For 9 crystals that contain niobium, I ran PET-OMat-S calculations in UPET and collected the mean nearest-neighbour distance, formation energy, minimum optical phonon frequency and maximum zone-centre phonon frequency without LO shift in the table below.

| crystal | structure | mean nearest-neighbour distance (Å) | formation energy (eV/atom) | min. optical phonon at Γ (cm⁻¹) | max. phonon at Γ, no LO shift (cm⁻¹) |
|---|---|---|---|---|---|
| Ti2NbC2N | I4mm | 2.127 | -1.055 | 191.8 | 643 |
| TaNbP4 | Cm | 2.467 | -0.627 | 139.2 | 388 |
| ZrTi2NbSi4 | Cmmm | 2.633 | -0.477 | -69.2 | 384 |
| NbAl | WC type | 2.869 | -0.188 | 203.5 | 367 |
| TaNbRe2 | C2/m | 2.760 | -0.172 | 76.1 | 258 |
| NbRu | P4/mmm | 2.763 | -0.157 | 142.2 | 148 |
| NbWMo2 | Imm2 | 2.756 | -0.072 | 148.5 | 268 |
| NbW2Mo | P4mm | 2.768 | -0.060 | 126.8 | 251 |
| NbAu7 | Im-3m | 2.866 | 0.134 | -36.0 | 152 |

There is a tendency for the maximum zone-centre phonon frequency without LO shift to be lower where the formation energy is higher. NbW2Mo has a higher formation energy than NbRu (-0.060 eV/atom vs. -0.157 eV/atom), yet the maximum zone-centre phonon frequency without LO shift of NbW2Mo is higher: 251 cm⁻¹ vs. 148 cm⁻¹. The extremes of the formation energy are NbAu7 at 0.134 eV/atom and Ti2NbC2N at -1.055 eV/atom.

Negative entries in this table are imaginary frequencies written with a minus sign. Their presence shows that the structure is not stable as given.